The table lists cohesive energies for 7 crystals that contain sulfur, calculated with Hartree-Fock in VASP. Structures were relaxed beforehand with r2SCAN. Unlike the other columns, the mean atomic mass is fixed by the formula alone.

```
crystal    structure  cohesive energy (eV/atom)  mean atomic mass (u)
AgGaS2          P3m1                       1.77                  60.4
SnS2           I-42d                       1.90                  60.9
Be2GaCuS4      I-42m                       2.71                  34.9
AlCuS2          R-3m                       2.50                  38.7
AlAgS2          P3m1                       2.33                  49.7
AuCSN            R3m                       2.18                  63.8
Ga2S3           Imm2                       2.30                  47.1
```

In this table, a higher mean atomic mass usually comes with a lower cohesive energy. Not every pair fits. Although the mean atomic mass of AuCSN is higher than that of AgGaS2 (63.8 u, 60.4 u), its cohesive energy, 2.18 eV/atom, is higher than the 1.77 eV/atom of AgGaS2. The cohesive energy is highest for Be2GaCuS4 (2.71 eV/atom) and lowest for AgGaS2 (1.77 eV/atom).